A table of elastic constant C33, minimum optical phonon frequency and elastic constant C44 for crystals of space group R-3m that contain cobalt

This table brings together 6 crystals of space group R-3m that contain cobalt and their elastic constant C33, minimum optical phonon frequency and elastic constant C44. The numbers come from MEAM calculations run in LAMMPS 22 Jul 2025.

```
crystal   C33 (GPa)  min. optical phonon at Γ (cm⁻¹)  C44 (GPa)
MnCo3         359.1                               23       45.1
Co3Cu4        278.4                               51       51.5
CrCo3         275.9                               64       55.3
CoNi3         364.5                              111       81.3
CoCu          286.7                              125       56.8
Fe4CoNi2      352.9                              136       57.4
```

The minimum optical phonon frequency ranges from 23 cm⁻¹ for MnCo3 up to 136 cm⁻¹ for Fe4CoNi2. As a rule of thumb, the elastic constant C44 tends to be higher where the minimum optical phonon frequency is higher. There are exceptions. CoCu goes against this: its minimum optical phonon frequency is higher than that of CoNi3 (125 cm⁻¹ against 111 cm⁻¹), yet its elastic constant C44 is lower (56.8 GPa against 81.3 GPa).